# Calculated maximum shift of a host atom, defect formation energy, density of states near the Fermi level and outward shift of the neighbours for tellurium vacancies

We report the maximum shift of a host atom, defect formation energy, density of states near the Fermi level and outward shift of the neighbours of 7 tellurium vacancies. Each value was calculated with LDA, as implemented in CP2K.

```
crystal,crystal structure,defect,max. shift of a host atom (Å),defect formation energy (eV),DOS within 0.4 eV of the Fermi level (states/eV per atom),mean outward shift of neighbours (Å)
NiTe2,CdI2 type,"Te vacancy, cell of 26 atoms",0.177,1.51,0.56,0.176
TiMoTe2Se2,P-6m2,"Te vacancy, cell of 23 atoms",0.596,1.50,0.43,0.287
BiSb3Te6,Cm,"Te vacancy (site 4 of 6), cell of 29 atoms",0.092,1.21,0.27,-0.035
GaGe3BiTe6,R3m,"Te vacancy (site 2 of 6), cell of 32 atoms",0.316,1.15,0.34,0.315
GaGe2SbTe5,P3m1,"Te vacancy (next to 3 Ga), cell of 35 atoms",0.319,1.08,0.30,0.316
Sn2Te2SeS,P3m1,"Te vacancy (site 1 of 2), cell of 23 atoms",0.122,0.59,0.37,0.005
SnTe2,Fd-3m,"Te vacancy, cell of 23 atoms",0.270,0.41,0.52,0.213
```

The density of states near the Fermi level is highest for the Te vacancy in NiTe2 (0.56 states/eV per atom) and lowest for the Te vacancy in BiSb3Te6 (0.27 states/eV per atom). Ordering the crystals by maximum shift of a host atom does not produce a recognizable trend in the density of states near the Fermi level.

All defects are treated as neutral, with energies given for atoms exchanged with the pure elements.